Calculations with r2SCAN in the unnamed code gave the distance to the site's neighbours, change in volume per atom, maximum atomic spin moment and gap between filled and empty levels of 8 antimony-doped crystals, which are listed in the table.

| crystal | crystal structure | defect | mean distance to neighbours (Å) | change in volume (%) | max. spin moment of an atom (μB) | gap between filled and empty levels (eV) |
|---|---|---|---|---|---|---|
| Ti3Pb2O8 | C2/m | Sb-doped, cell of 26 atoms | 1.990 | 0.914 | 0.32 | 0.21 |
| Cs2SiF6 | Fm-3m | Sb-doped, cell of 36 atoms | 2.037 | 2.948 | 0.17 | 0.75 |
| Ta2VO6 | P4_2/mnm | Sb-doped, cell of 36 atoms | 2.207 | 0.996 | 2.01 | 0.00 |
| ZrO2 | Pca2_1 | Sb-doped, cell of 48 atoms | 2.218 | 0.634 | 0.19 | 0.61 |
| Ga2S3 | Cc | Sb-doped, cell of 40 atoms | 2.595 | 2.107 | 0.32 | 0.56 |
| SrGa2Te2Se2 | Cccm | Sb-doped, cell of 28 atoms | 2.625 | 1.012 | 0.32 | 0.67 |
| Ga2Ag2Te3S | C2 | Sb-doped, cell of 32 atoms | 2.690 | -0.117 | 0.26 | 0.23 |
| MgSe | rock salt | Sb-doped, cell of 54 atoms | 2.864 | 1.641 | 0.32 | 0.00 |

In most pairs of crystals, the one with the larger maximum atomic spin moment had the smaller gap between filled and empty levels. Not every pair followed it. Sb-doped SrGa2Te2Se2 had a larger maximum atomic spin moment than Sb-doped Ga2Ag2Te3S (0.32 μB against 0.26 μB), but a gap between filled and empty levels of 0.67 eV, which was larger than the 0.23 eV of Sb-doped Ga2Ag2Te3S.